# The Drude plasma energy, density of states near the Fermi level and product of resistivity and mean free path of crystals that contain tungsten

For 7 crystals that contain tungsten, we calculated the Drude plasma energy, density of states near the Fermi level and product of resistivity and mean free path with r2SCAN, using the unnamed plane-wave code. The results are collected in the table below. We used structures that had previously been relaxed with PBEsol. The mean atomic mass is not produced by the calculations but is fixed by the formula.

| crystal | structure | Drude plasma energy (eV) | DOS within 0.2 eV of the Fermi level (states/eV per atom) | resistivity × mean free path (×10⁻¹⁶ Ω m²) | mean atomic mass (u) |
|---|---|---|---|---|---|
| TaW3 | Cu3Au type | 6.79 | 1.29 | 5.565 | 183 |
| CoW2 | fluorite | 6.42 | 1.36 | 6.131 | 142 |
| RuWN | P4/nmm | 5.94 | 0.65 | 7.620 | 100 |
| AgW2 | CdI2 type | 5.84 | 0.69 | 8.756 | 159 |
| WMoN | I-4m2 | 5.29 | 0.60 | 8.458 | 98 |
| Ti2Ru3W | P4/mmm | 4.82 | 0.56 | 10.714 | 97 |
| ZrWN | P4/nmm | 4.19 | 0.84 | 9.922 | 96 |

Broadly, where the product of resistivity and mean free path is larger, the Drude plasma energy is lower. Compare AgW2 and WMoN. AgW2 has the larger product of resistivity and mean free path, 8.756 ×10⁻¹⁶ Ω m² against 8.458 ×10⁻¹⁶ Ω m², yet the Drude plasma energy of AgW2, at 5.84 eV, is higher than the 5.29 eV of WMoN. Averaged over the 3 crystals that contain nitrogen, the Drude plasma energy is 5.14 eV. For the remaining crystals it is 5.97 eV. TaW3 has the highest Drude plasma energy in the table, at 6.79 eV, and ZrWN has the lowest Drude plasma energy, at 4.19 eV.